## Formation energy and effective hole mass in crystals that contain tellurium, computed values

The table lists 7 crystals that contain tellurium. For each one it gives the formation energy and effective hole mass. All values were calculated with PBEsol in VASP 6.6.1.

| crystal | structure | formation energy (eV/atom) | hole mass (mₑ) |
|---|---|---|---|
| Zn7CdTe4Se2S2 | Pm | -0.4994 | 0.19 |
| Pb2TeSeO6 | Pm | -1.1263 | 1.12 |
| CdTe | zinc blende | -0.3781 | 0.14 |
| K9Te3H2F | P-3m1 | -1.0401 | 0.89 |
| Mg4Te2SeS | P3m1 | -1.0317 | 0.50 |
| Mg5TeS4 | I-4m2 | -1.2675 | 0.61 |
| AgBiTeSe | R3m | -0.0757 | 0.25 |

Crystals with a higher formation energy tend to have a smaller effective hole mass. Not all crystals follow it. Pb2TeSeO6 has a higher formation energy than Mg5TeS4, -1.1263 eV/atom versus -1.2675 eV/atom. Its effective hole mass, however, is larger: 1.12 mₑ versus 0.61 mₑ. Of all crystals in the table, AgBiTeSe has the highest formation energy (-0.0757 eV/atom). Mg5TeS4 has the lowest formation energy (-1.2675 eV/atom).

These calculations do not show whether all of these crystals can be made. Some exist only on paper.